**Crystals that contain mercury: calculated transverse speed of sound, Poisson's ratio, elastic constant C33 and mean nearest-neighbour distance**

The following table gathers calculated values of the transverse speed of sound, Poisson's ratio, elastic constant C33 and mean nearest-neighbour distance for 6 crystals that contain mercury. All of them come from r2SCAN calculations carried out in GPAW 26.7.0.

```
crystal      structure  transverse speed of sound (km/s)  Poisson's ratio  C33 (GPa)  mean nearest-neighbour distance (Å)
Cu2HgI4          I-42m                               1.2           0.3063      23.98                               2.6607
HgSe            P3_221                               1.2           0.2315      43.24                               2.5267
Zn2HgTe2Se       I-4m2                               1.8           0.3149      67.56                               2.6036
AlCdCuHgSe4        I-4                               1.9           0.3432      74.29                               2.4763
HgCdSe2           P3m1                               1.4           0.3752      80.29                               2.6639
Cd3HgSeS3         P3m1                               1.7           0.3756      89.59                               2.5656
```

In this set, no crystal exceeds Cd3HgSeS3 in Poisson's ratio (0.3756), and none falls below HgSe (0.2315). The Poisson's ratio and the elastic constant C33 broadly go together: where the Poisson's ratio is higher, the elastic constant C33 is usually higher as well. One exception is Cu2HgI4: its Poisson's ratio of 0.3063 is higher than that of HgSe (0.2315), but its elastic constant C33, 23.98 GPa, is lower than the 43.24 GPa of HgSe. If we separate out the 3 crystals that contain cadmium, their mean Poisson's ratio comes to 0.3647, while the rest average 0.2842.